Calculations with SevenNet-l3i5, carried out in SevenNet 0.13.0, provide the volume per atom and formation energy of the 15 crystals that contain lutetium listed below. It should be kept in mind that the mean atomic mass follows from the composition and was not calculated.

```
crystal            volume per atom (Å³)  mean atomic mass (u)  formation energy (eV/atom)
LuY2ScO6 (P3m1)                    13.0                  49.4                       -3.48
LuYO3 (R-3c)                       14.1                  62.4                       -3.46
La2LuYO6 (Cm)                      15.2                  63.8                       -3.46
La2LuYO6 (P3m1)                    15.0                  63.8                       -3.45
La2LuAlO6 (Cm)                     14.8                  57.6                       -3.28
LuScTa2O8 (P2)                     12.3                  59.2                       -3.24
LuScSi2O7 (C2/c)                   12.3                  35.3                       -3.21
LuMgScO4 (I4mm)                    11.5                  44.0                       -2.95
LuInO3 (R-3)                       13.4                  67.6                       -2.60
CsLuSe2 (R-3m)                     31.9                 116.5                       -1.70
NaLuPd6O8 (Pm-3)                   12.3                  60.3                       -1.09
LuZrPt4 (C2/m)                     18.2                 174.4                       -1.08
LuPd2Sn (Heusler)                  19.0                 126.6                       -0.90
LuGaB4 (Cmmm)                      10.1                  48.0                       -0.34
LuVMo2 (P2/m)                      17.4                 104.5                        0.27
```

In general, crystals with a higher mean atomic mass also have a larger volume per atom, although the relation is not strict. One exception is LuScTa2O8, compared with LuY2ScO6. Although the mean atomic mass of LuScTa2O8 is higher (59.2 u against 49.4 u), its volume per atom (12.3 Å³) is smaller than that of LuY2ScO6 (13.0 Å³). The largest volume per atom in the table belongs to CsLuSe2 (31.9 Å³). The smallest belongs to LuGaB4 (10.1 Å³). The 10 crystals that contain oxygen have a mean volume per atom of 13.4 Å³, compared with 19.3 Å³ for the remaining crystals.